Here we have 15 point defects in crystals that contain sulfur. For each one, the distance to the site's neighbours and change in volume per atom were calculated with r2SCAN+D3(BJ) in the unnamed plane-wave code.

| crystal | crystal structure | defect | mean distance to neighbours (Å) | change in volume (%) |
|---|---|---|---|---|
| Bi2S2O | P4/nmm | 25% Sb | 2.269 | -2.0 |
| Ga2Tl2Se3S | P3m1 | 16.7% P | 2.314 | -1.5 |
| NbS2 | P6_3/mmc | 6.25% P | 2.407 | 1.1 |
| SiS2 | CdI2 type | 2.08% Se | 2.420 | 0.4 |
| MoSeS | P6_3mc | Nb-doped, cell of 24 atoms | 2.496 | 0.5 |
| GaCuHg2S4 | I-4 | 25% Ag | 2.510 | -1.5 |
| MoS2 | R3m | 5.56% As | 2.530 | -0.7 |
| TiS2 | Fd-3m | 3.12% Se | 2.544 | 0.3 |
| AlS | P6_3mc | Br-doped, cell of 48 atoms | 2.609 | 0.2 |
| As2S3 | C2/m | 8.33% Sn | 2.633 | 0.6 |
| Hf2PtS6 | P-3m1 | As-doped, cell of 36 atoms | 2.638 | -1.1 |
| HfSeS | P-3m1 | I-doped, cell of 48 atoms | 2.933 | 0.7 |
| Zr2SN2 | P6_3/mmc | 12.5% As | 3.005 | 0.7 |
| Bi3Te2S | P-3m1 | 25% Se | 3.091 | -2.3 |
| Zr2TeSe2S | P3m1 | Bi-doped, cell of 48 atoms | 3.222 | -0.6 |

NbS2 with 6.25% P has the largest change in volume per atom here, 1.1 %. Bi3Te2S with 25% Se has the smallest, -2.3 %. For these crystals, the change in volume per atom and the distance to the site's neighbours show no clear link.